### Point defects in crystals that contain tantalum: gap between filled and empty levels and defect formation energy

Using VASP 6.6.1 at the PBEsol level, we have calculated the gap between filled and empty levels and defect formation energy of 10 point defects in crystals that contain tantalum, and the table below sets them side by side.

\begin{tabular}{lrrrr}
\hline
crystal & crystal structure & defect & gap between filled and empty levels (eV) & defect formation energy (eV) \\
\hline
Ta3VO10 & P-4 & Ta vacancy (4-fold site), cell of 27 atoms & 0.15 & 17.297 \\
YTaGe2O8 & I-4m2 & Ge vacancy (site 2 of 2), cell of 35 atoms & 0.18 & 10.783 \\
TaNbAl2O8 & Cm & O vacancy (site 8 of 8), cell of 35 atoms & 0.92 & 6.504 \\
Li3TaO4 & Pmn2\_1 & Ta interstitial, cell of 33 atoms & 0.33 & 5.569 \\
Li2TaPO6 & R3 & O vacancy (next to 1 P), cell of 39 atoms & 2.55 & 5.414 \\
Li4TaAlO6 & Amm2 & Li vacancy (5-fold site), cell of 35 atoms & 0.00 & 4.629 \\
TaNbP4 & Cm & P-on-Ta antisite, cell of 36 atoms & 0.00 & 4.208 \\
Ta2O5 & Pbam & Cu interstitial, cell of 29 atoms & 0.00 & 2.284 \\
YTaO4 & P2/c & H interstitial, cell of 25 atoms & 0.00 & 2.113 \\
Ba2TaGaO6 & P4/mmm & H interstitial, cell of 31 atoms & 0.00 & 0.926 \\
\hline
\end{tabular}

Averaging over the 3 crystals that contain lithium, we obtain a gap between filled and empty levels of 0.96 eV, whereas the rest of the table gives 0.18 eV. We can see a general tendency here: where the gap between filled and empty levels is larger, the defect formation energy is mostly higher as well. The tendency does not hold for the O vacancy in Li2TaPO6 and the Ta vacancy in Ta3VO10. With a larger gap between filled and empty levels (2.55 eV against 0.15 eV), the O vacancy in Li2TaPO6 still has a lower defect formation energy (5.414 eV against 17.297 eV).

Here the defects are neutral, and any atoms added or removed are exchanged with the pure elements when computing their energies.